Table of density and volume per atom for crystals of three elements

Here you find 12 crystals of three elements with their density and volume per atom, each calculated with PBEsol+D3(BJ) in VASP.

\begin{tabular}{lrr}
\hline
crystal & density (g/cm³) & volume per atom (Å³) \\
\hline
Mn3SnN (Pm-3m) & 9.1 & 10.91 \\
BaTiO3 (P4mm) & 6.2 & 12.47 \\
BaTiO3 (P1) & 6.2 & 12.49 \\
BaZrO3 (cubic perovskite) & 6.4 & 14.45 \\
TlPt5P (P4/mmm) & 18.6 & 15.40 \\
CePd2P2 (I4/mmm) & 8.7 & 15.79 \\
BiClO (P4/nmm) & 8.2 & 17.67 \\
PtSeS (P3m1) & 9.4 & 17.93 \\
Cs3GaF6 (Fm-3m) & 4.9 & 19.83 \\
Ge2Sb2Te5 (P-3m1) & 6.9 & 27.58 \\
CdSnTe2 (R-3m) & 7.3 & 27.76 \\
CsSnI3 (cubic perovskite) & 4.8 & 43.71 \\
\hline
\end{tabular}

If you sort by density, the volumes per atom come out with no clear pattern. Two numbers fix the density: the mean atomic mass and the volume per atom. Dividing the first (in u) by the second (in Å³) and multiplying by 1.6605 yields g/cm³. Of all entries, CsSnI3 shows the largest volume per atom (43.71 Å³) and Mn3SnN the smallest (10.91 Å³). If you average the volume per atom over the 3 crystals that contain tin, you get 27.46 Å³. For the remaining crystals you get 17.07 Å³.